Values of electron affinity, ionisation energy and band gap for 14 films that contain oxygen follow. They were calculated with PBE in SIESTA. Structures were relaxed beforehand with r2SCAN.

| crystal | crystal structure | film | electron affinity (eV) | ionisation energy (eV) | band gap (eV) |
|---|---|---|---|---|---|
| ZrTiO4(001) | P2_1 | 15.4 Å | 1.46 | 4.07 | 2.602 |
| ZrHfO4(001) | P-42_1m | 12.9 Å | 1.84 | 5.39 | 3.548 |
| BaZrO3(100) | I4/mcm | 9.0 Å | 1.95 | 5.57 | 3.615 |
| NaBrO3(001) | P2_13 | 13.3 Å | 2.09 | 6.52 | 4.423 |
| MgO(110) | zinc blende | 21.2 Å | 2.24 | 5.24 | 3.000 |
| Ca2PbO4(010) | Pbam | 14.6 Å | 3.10 | 4.74 | 1.633 |
| ZrO2(001) | P2_1/c | 10.3 Å | 3.33 | 6.83 | 3.504 |
| HfTiO4(100) | Pmma | 5.8 Å | 4.02 | 6.30 | 2.287 |
| MgZn3Cd2O6(10-10) | P31m | 5.1 Å | 4.05 | 5.55 | 1.501 |
| MoPbO4(001) | I4_1/a | 12.0 Å | 4.18 | 6.80 | 2.623 |
| HfSiO4(010) | Cmmm | 13.1 Å | 5.51 | 7.10 | 1.597 |
| ZrGeO4(100) | Cmmm | 6.5 Å | 6.10 | 7.75 | 1.647 |
| GeO2(110) | rutile | 15.6 Å | 6.16 | 7.64 | 1.483 |
| MgSb2O6(100) | P4_2/mnm | 7.1 Å | 6.20 | 8.07 | 1.873 |

Where the electron affinity is larger, the band gap is mostly smaller. Compared with Ca2PbO4(010), MoPbO4(001) has the larger electron affinity (4.18 eV against 3.10 eV), yet its band gap of 2.623 eV is larger than the 1.633 eV of Ca2PbO4(010). NaBrO3(001) has the largest band gap (4.423 eV), GeO2(110) the smallest band gap (1.483 eV).